Values of gap between filled and empty levels and defect formation energy in a set of point defects in crystals that contain gallium

The table lists the gap between filled and empty levels and defect formation energy of 9 point defects in crystals that contain gallium, calculated with r2SCAN in VASP.

```
crystal    crystal structure                                               defect  gap between filled and empty levels (eV)  defect formation energy (eV)
GaIn5Se6                   –    In vacancy (site 4 of 5), sheet, cell of 35 atoms                                     0.000                           2.8
AlGa2InO6                 Cm                     H interstitial, cell of 31 atoms                                     0.000                           1.3
GaSb             zinc blende                    Li interstitial, cell of 33 atoms                                     0.000                           0.1
GaInCu2O4              P-3m1                         Cu vacancy, cell of 31 atoms                                     0.000                           1.3
Ga2O3                   R-3c                         Ga vacancy, cell of 39 atoms                                     0.343                           4.5
MgScGaO4                Imma                         Mg vacancy, cell of 27 atoms                                     0.432                           9.5
GaAlN2                   R3m  N vacancy (next to 3 Al and 1 Ga), cell of 27 atoms                                     0.482                           5.9
Al2GaInN4              P-42m                         In vacancy, cell of 31 atoms                                     0.697                           5.7
AlGaO3                   R3c                  Ga-on-Al antisite, cell of 40 atoms                                     4.741                           3.3
```

- In most cases, the higher the defect formation energy, the larger the gap between filled and empty levels.
- The Mg vacancy in MgScGaO4 runs against this trend: its defect formation energy is higher than that of the Ga-on-Al antisite in AlGaO3 (9.5 eV against 3.3 eV), yet its gap between filled and empty levels is smaller (0.432 eV against 4.741 eV).
- For the 4 crystals that contain aluminium, the mean gap between filled and empty levels comes to 1.480 eV. The other crystals average 0.155 eV.

The defects are neutral, and their energies refer to atoms exchanged with the pure elements.